For 15 crystals of space group P4mm that contain oxygen, the table gives the formation energy and lattice parameter a. These are calculated values, obtained with SCAN in VASP 6.6.1. Note the difference in origin: the mean atomic mass follows from the formula, while the other values were calculated.

```
crystal    formation energy (eV/atom)  a (Å)  mean atomic mass (u)
CaHfPb2O6                       -2.32  4.099                    73
BaTaNO2                         -2.64  4.042                    73
HfSnO3                          -2.74  4.038                    69
CaZrPb2O6                       -2.28  4.131                    64
SrTaNO2                         -2.66  3.960                    63
SrHfO3                          -3.73  4.092                    63
PbTiO3                          -2.61  3.890                    61
CaTiPb2O6                       -2.22  3.910                    60
HfGeO3                          -2.55  3.990                    60
CaHfO3                          -3.64  4.014                    53
MgHfO3                          -3.20  3.923                    50
ZrTiSn2O6                       -2.58  3.928                    47
KNbO3                           -2.73  4.005                    36
MgZrO3                          -3.11  3.919                    33
MgTiO3                          -3.06  3.687                    24
```

The lattice parameter a is largest for CaZrPb2O6, at 4.131 Å, and smallest for MgTiO3, at 3.687 Å. Crystals with a larger lattice parameter a mostly have a higher mean atomic mass as well. KNbO3 and PbTiO3 go against this. Although KNbO3 has the larger lattice parameter a of the two (4.005 Å and 3.890 Å), its mean atomic mass of 36 u is lower than the 61 u of PbTiO3. Take CaTiPb2O6 and MgZrO3: their lattice parameters a (3.910 Å and 3.919 Å) are close, while their mean atomic masses (60 u and 33 u) are clearly apart. Of the crystals in the table, 4 contain titanium. Their mean lattice parameter a is 3.854 Å, while that of the others is 4.019 Å.